### Films that contain sulfur: work function and density of states near the Fermi level

With PBEsol in VASP, the work function and density of states near the Fermi level were calculated for 15 films that contain sulfur. The table collects the results.

```
crystal        crystal structure                     film  work function (eV)  DOS within 0.2 eV of the Fermi level (states/eV per atom)
Ga3SbS4(100)              I4/mmm                   13.5 Å                 4.2                                                      0.371
TaSnS2(11-20)           P6_3/mmc                    4.9 Å                 4.5                                                      0.418
LiNiSO(11-20)                R3m                    9.1 Å                 4.5                                                      0.422
LaYS2(001)                     –  11 Å, La at the surface                 2.1                                                      0.475
YS(001)                        –   11 Å, Y at the surface                 2.5                                                      0.509
CdCuS2(11-20)               P3m1                    3.8 Å                 5.8                                                      0.562
MnS(001)               rock salt                    9.9 Å                 4.1                                                      0.661
TiVS2(010)                Pmc2_1                   11.6 Å                 3.0                                                      0.662
RhWS2O2(010)                Cmmm                   16.0 Å                 5.6                                                      0.665
MgNi4S6(0001)                R-3                   10.7 Å                 5.1                                                      0.760
Ti2SeS(100)                 Imm2                    9.9 Å                 3.7                                                      0.835
Pd4S(100)                P-42_1c                   10.2 Å                 4.9                                                      0.844
Hf2S(10-10)             P6_3/mmc                    8.7 Å                 3.9                                                      0.878
AgS(010)                    C2/c                    6.4 Å                 4.9                                                      0.909
V2SeS(100)                  Pmmn                    6.4 Å                 4.4                                                      1.135
```

Between work function and density of states near the Fermi level there is no evident trend across the listed crystals. At the top end of the work function range stands CdCuS2(11-20) with 5.8 eV. The bottom end is LaYS2(001) with 2.1 eV.